The volume per atom, bulk modulus and shear modulus of crystals that contain mercury

This section turns to 13 crystals that contain mercury, whose volume per atom, bulk modulus and shear modulus were computed with PET-OMat-S as implemented in UPET and are listed in the table that follows. The calculations do not indicate whether every crystal listed here can be made, and some of them are so far known only on paper.

```
crystal       structure  volume per atom (Å³)  bulk modulus (GPa)  shear modulus (GPa)
MgCdHgO3         Cmc2_1                 15.76               92.39                20.92
Ni4Hg3Sn3          P2/m                 18.30               93.69                32.78
Mg2Hg3Pt3            Pm                 19.41               44.72                16.38
MgCu3HgS5           R3m                 20.22               67.06                14.92
Mg2BeCd2HgS6         Pm                 22.98               56.72                19.91
Zn2Hg2SeS3         P3m1                 24.35               53.65                21.51
ZnCd9Hg2S12          Cm                 25.75               53.49                17.95
Hg2SeS               Cm                 28.90               44.67                14.62
Zn7HgTe7Se           Pm                 29.67               41.58                20.21
ZnHgTeSe           P3m1                 30.14               40.70                15.65
Cd2Hg2Te2SeS       Pmm2                 32.40               39.30                13.48
MgZn2Hg2Te5       I-4m2                 33.39               36.15                15.64
MgZnHgTe3          P3m1                 33.63               36.42                14.47
```

On the whole, crystals with a higher bulk modulus also tend to have a higher shear modulus, although the tendency is not without exceptions. MgCu3HgS5 runs against this tendency: its bulk modulus of 67.06 GPa is higher than that of Zn7HgTe7Se (41.58 GPa), yet its shear modulus, 14.92 GPa, is lower than the 20.21 GPa found for Zn7HgTe7Se.